### Exercise: comparing lattice parameter a, maximum zone-centre phonon frequency without LO shift and transverse speed of sound across crystals with the half-Heusler structure

In this exercise we look at 10 crystals with the half-Heusler structure. For each one, the lattice parameter a, maximum zone-centre phonon frequency without LO shift and transverse speed of sound were calculated with PBEsol, using GPAW.

| crystal | a (Å) | max. phonon at Γ, no LO shift (cm⁻¹) | transverse speed of sound (km/s) |
|---|---|---|---|
| CsKSe | 8.0054 | 101.11 | 1.263 |
| LuCdSn | 6.7332 | 148.33 | 1.038 |
| LuAuSn | 6.5577 | 143.92 | 2.020 |
| LiHgAs | 6.2859 | 241.14 | 1.860 |
| VIrSi | 5.6981 | 317.70 | 2.898 |
| NbFeAs | 5.6398 | 291.76 | 3.534 |
| ZrCoP | 5.6389 | 304.19 | 3.685 |
| AlCuRu | 5.6166 | 288.37 | 1.470 |
| TiNiGe | 5.5947 | 290.80 | 3.663 |
| NiSiGe | 5.5435 | 276.38 | 2.610 |

In most rows, the transverse speed of sound is higher when the maximum zone-centre phonon frequency without LO shift is higher. This is a tendency rather than a strict rule. A departure from this is found for VIrSi and TiNiGe. Although the maximum zone-centre phonon frequency without LO shift of VIrSi is higher (317.70 cm⁻¹ versus 290.80 cm⁻¹), its transverse speed of sound is lower (2.898 km/s versus 3.663 km/s). The maximum zone-centre phonon frequency without LO shift ranges from 101.11 cm⁻¹ for CsKSe up to 317.70 cm⁻¹ for VIrSi.